## Point defects in crystals that contain oxygen and their change in volume per atom and distance to the site's neighbours

We report the change in volume per atom and distance to the site's neighbours of 10 point defects in crystals that contain oxygen. The values were obtained from SevenNet-l3i5+D3(BJ) calculations in SevenNet 0.13.0.

```
crystal     crystal structure                                                              defect  change in volume (%)  mean distance to neighbours (Å)
CrO3                     Ama2                                          Mo-doped, cell of 32 atoms                 -2.02                             1.81
SrHfO3                 I4/mcm                                          Ni-doped, cell of 40 atoms                 -1.77                             1.99
Ba2I2O                   Ibam                                                            12.5% Se                 -1.62                             3.69
AlInO3               P6_3/mmc                                          Si-doped, cell of 30 atoms                 -0.60                             1.77
MgCdSn2O6                  R3                                          Sb-doped, cell of 40 atoms                  0.32                             2.04
ZrTi2Pb3O9                 Pm                                                             5.56% N                  0.60                             2.07
BaCrO2                 P4/mmm                                          In-doped, cell of 32 atoms                  1.06                             2.26
SrSiO3                    P-1                                           H-doped, cell of 30 atoms                  1.10                             1.53
Sr2HfTiO6                I4/m                                          Bi-doped, cell of 40 atoms                  3.43                             2.18
LiCoO2                   R-3m  Pb-doped, +2% biaxial strain in the (0001) plane, cell of 52 atoms                  4.62                             2.17
```

The distance to the site's neighbours does not follow the change in volume per atom in any clear way here. The largest distance to the site's neighbours in the table belongs to Ba2I2O with 12.5% Se, at 3.69 Å, and the smallest distance to the site's neighbours to H-doped SrSiO3, at 1.53 Å.